### Crystals of space group Cmcm: Poisson's ratio and formation energy

Here are 7 crystals of space group Cmcm. For each I give the Poisson's ratio and formation energy as I calculated them at the MACE-MPA-0 level with MACE.

| crystal | Poisson's ratio | formation energy (eV/atom) |
|---|---|---|
| CoRuH3 | 0.3919 | 0.1537 |
| ThAu | 0.4169 | -0.6144 |
| CsLuCdS3 | 0.2364 | -1.4142 |
| MgTeO4 | 0.2362 | -1.6397 |
| CeNO4 | 0.3229 | -1.8196 |
| BaZr2SnO6 | 0.2647 | -2.9602 |
| BaZr2PbO6 | 0.2292 | -2.9830 |

Where the Poisson's ratio is higher, the formation energy is mostly higher as well. Compare CeNO4 with CsLuCdS3. The Poisson's ratio of CeNO4 is 0.3229, that of CsLuCdS3 0.2364, but the formation energy of CeNO4, -1.8196 eV/atom, is lower than that of CsLuCdS3, -1.4142 eV/atom.

Keep in mind that a calculation like this does not show whether each crystal can be made, and a few exist only on paper.